# Crystals that contain germanium: volume per atom and formation energy

I ran rVV10 calculations in VASP 6.6.1 on 15 crystals that contain germanium, and the table below collects their volume per atom and formation energy.

| crystal | structure | volume per atom (Å³) | formation energy (eV/atom) |
|---|---|---|---|
| ZrGeN2 | R-3m | 13.449 | −0.6762 |
| ScGaGe2S5 | P3m1 | 20.683 | −0.8831 |
| GeS | rock salt | 20.856 | −0.3828 |
| Ge3Se2S4 | P-3m1 | 21.496 | −0.1977 |
| GeS | Pnma | 22.151 | −0.4256 |
| ScGaGe2Se5 | P3m1 | 23.809 | −0.6671 |
| Ge4TeSeSO | Pm | 24.014 | −0.4208 |
| Ge3SnSe2S2 | Pm | 24.508 | −0.3885 |
| GeSe | Pnma | 24.986 | −0.2645 |
| Ge4TeSe2S | Pm | 25.802 | −0.2342 |
| Ge4Te3S | Pm | 28.060 | −0.1623 |
| AlGe2SbTe5 | P3m1 | 29.933 | −0.1537 |
| Ge7SnTe4 | Cm | 30.304 | 0.0155 |
| GeSb2Te4 | R-3m | 32.737 | −0.1181 |
| Ge3Sn5Te4 | Cm | 34.481 | 0.0206 |

Where the formation energy is higher, the volume per atom is usually larger too. Compare Ge3Se2S4 with Ge3SnSe2S2: Ge3Se2S4 has the higher formation energy (−0.1977 eV/atom versus −0.3885 eV/atom), but a volume per atom (21.496 Å³) that is smaller than that of Ge3SnSe2S2 (24.508 Å³). The 7 crystals that contain tellurium have a mean volume per atom of 29.333 Å³. The others average 21.492 Å³.